## Minimum optical phonon frequency and formation energy computed for a set of crystals that contain hafnium

We calculated the minimum optical phonon frequency and formation energy of 15 crystals that contain hafnium with MACE-MPA-0. The runs were done in MACE 0.3.16. The table below collects the results. Unlike the other columns, the mean atomic mass comes from the formula.

\begin{tabular}{lrrrr}
\hline
crystal & structure & min. optical phonon at Γ (cm⁻¹) & mean atomic mass (u) & formation energy (eV/atom) \\
\hline
HfTaSi2 & Pmmm & -92.19 & 104 & -0.3078 \\
HfTa3Se8 & I-42m & -31.35 & 113 & -0.4980 \\
HfTa2MoC4 & R3m & 70.12 & 86 & -0.5686 \\
NaHfCu3Se4 & P-43m & 58.65 & 79 & -0.7107 \\
Hf3TaC4 & Pm-3m & 130.35 & 96 & -0.9547 \\
ZrHfNb2N4 & Pmmm & -61.30 & 64 & -1.3715 \\
Hf2SnPb3O9 & P3m1 & 22.22 & 83 & -2.3410 \\
KHf2AlO6 & P4/mmm & -313.12 & 52 & -2.5830 \\
ZrHfGe2O8 & Cm & 81.25 & 45 & -2.6026 \\
SrCaHfIrO6 & I-4 & -93.62 & 59 & -2.6478 \\
Mg2HfTiO6 & Pmm2 & 40.90 & 37 & -2.9617 \\
Mg2HfSiO6 & R3 & 166.98 & 35 & -3.0461 \\
CaHf2PbO6 & R3m & -163.69 & 70 & -3.0887 \\
Sr3Hf2SnO9 & P-3m1 & -106.98 & 59 & -3.1406 \\
SrHf2PbO6 & I-42m & -78.87 & 75 & -3.1437 \\
\hline
\end{tabular}

- At −0.3078 eV/atom, HfTaSi2 shows the highest formation energy of the set. SrHf2PbO6 shows the lowest, with −3.1437 eV/atom.
- A higher formation energy usually goes with a higher mean atomic mass in this set.
- The trend does not hold for ZrHfGe2O8 and SrHf2PbO6. ZrHfGe2O8 has a formation energy of −2.6026 eV/atom, which is higher than the −3.1437 eV/atom of SrHf2PbO6. Its mean atomic mass of 45 u is still lower than the 75 u of SrHf2PbO6.
- KHf2AlO6 and CaHf2PbO6 form one more exception. The higher formation energy belongs to KHf2AlO6 (−2.5830 eV/atom, compared with −3.0887 eV/atom for CaHf2PbO6). The mean atomic mass of KHf2AlO6, at 52 u, is lower than the 70 u found for CaHf2PbO6.

The phonon frequencies are tabulated below. A negative value represents an imaginary mode. Such a mode means the structure is not stable in this form.